## Calculated band gap, mean nearest-neighbour distance and lattice parameter b for crystals of space group Pm that contain selenium

Calculations with PBE in the unnamed plane-wave code were carried out for 17 crystals of space group Pm that contain selenium, and the resulting band gap, mean nearest-neighbour distance and lattice parameter b are tabulated below. Values of the mean atomic mass derive from the formula rather than from the calculations.

| crystal | band gap (eV) | mean atomic mass (u) | mean nearest-neighbour distance (Å) | b (Å) |
|---|---|---|---|---|
| CdHg5Se5S | 0.0 | 128.5 | 2.6644 | 4.3895 |
| PtGe3Te2SeS | 0.0 | 97.4 | 2.6615 | 3.9575 |
| FeGe3Te2SeS | 0.0 | 80.0 | 2.6152 | 4.0093 |
| Cd8TeSe3S4 | 0.2 | 87.0 | 2.6103 | 4.3225 |
| CdHg5SeS5 | 0.0 | 112.9 | 2.5927 | 4.2634 |
| ZnCd7TeSe3S4 | 0.5 | 84.1 | 2.5637 | 4.2875 |
| Mg2ZnCdSe4 | 1.5 | 67.8 | 2.5510 | 4.2279 |
| ZnCd3Se3S | 0.7 | 83.9 | 2.5307 | 4.2407 |
| BaHgSeO | 0.0 | 108.2 | 2.4855 | 3.9280 |
| Zn4Cd4TeSe3S4 | 0.4 | 75.2 | 2.4762 | 4.1456 |
| Zn6Be4Te6Se3S | 0.8 | 73.1 | 2.4099 | 4.0965 |
| CdNi3Ge4Se8 | 0.0 | 75.7 | 2.4097 | 3.8639 |
| Ba4ZnCd3Se4O4 | 0.6 | 83.2 | 2.3893 | 3.9090 |
| Zn3Be2Te3SeS | 0.6 | 70.8 | 2.3852 | 4.0755 |
| Ba2ZnCdSe2O2 | 0.5 | 80.3 | 2.3597 | 3.8615 |
| Ba4Zn3CdSe4O4 | 0.6 | 77.4 | 2.3146 | 3.8403 |
| BaZnSeO | 1.0 | 74.4 | 2.2700 | 3.8425 |

Among the crystals listed, the lattice parameter b is largest for CdHg5Se5S at 4.3895 Å and smallest for Ba4Zn3CdSe4O4 at 3.8403 Å. Crystals with a larger mean nearest-neighbour distance tend to have a larger lattice parameter b as well.

This does not hold for PtGe3Te2SeS and ZnCd3Se3S. The mean nearest-neighbour distance of PtGe3Te2SeS is larger, 2.6615 Å against 2.5307 Å, while its lattice parameter b is smaller, 3.9575 Å against 4.2407 Å. Averaged over the 5 crystals that contain oxygen, the lattice parameter b is 3.8763 Å. Over the other crystals it is 4.1566 Å.